### Calculated defect formation energy, density of states near the Fermi level and maximum shift of a host atom of hydrogen interstitials in crystals that contain boron

For 7 hydrogen interstitials in crystals that contain boron, the table gives the defect formation energy, density of states near the Fermi level and maximum shift of a host atom as calculated with PBEsol in the unnamed plane-wave code.

| crystal | crystal structure | defect | defect formation energy (eV) | DOS within 0.4 eV of the Fermi level (states/eV per atom) | max. shift of a host atom (Å) |
|---|---|---|---|---|---|
| TiB | Pnma | H interstitial, cell of 33 atoms | -0.507 | 0.49 | 0.037 |
| W2B | I4/mcm | H interstitial, cell of 25 atoms | 0.638 | 0.52 | 0.049 |
| Fe2B | I4/mcm | H interstitial, cell of 25 atoms | 0.552 | 0.83 | 0.082 |
| MoB4 | Immm | H interstitial, cell of 41 atoms | 1.181 | 0.11 | 0.090 |
| CrB | Cmcm | H interstitial, cell of 25 atoms | 0.918 | 0.65 | 0.093 |
| WB4 | Immm | H interstitial, cell of 41 atoms | 1.256 | 0.11 | 0.096 |
| CaB3C3 | R3m | H interstitial, cell of 29 atoms | 1.187 | 0.26 | 0.581 |

A larger maximum shift of a host atom largely goes together with a higher defect formation energy, though not for every pair of crystals. The tendency does not hold for the H interstitial in Fe2B and the H interstitial in W2B. With a maximum shift of a host atom of 0.082 Å, the H interstitial in Fe2B exceeds the H interstitial in W2B (0.049 Å) in this respect, but its defect formation energy of 0.552 eV is lower than that of the H interstitial in W2B, which is 0.638 eV. The H interstitial in WB4 has the highest defect formation energy in the table (1.256 eV), and the H interstitial in TiB has the lowest defect formation energy (-0.507 eV).

We consider neutral defects only, and the energies assume atoms exchanged with the pure elements.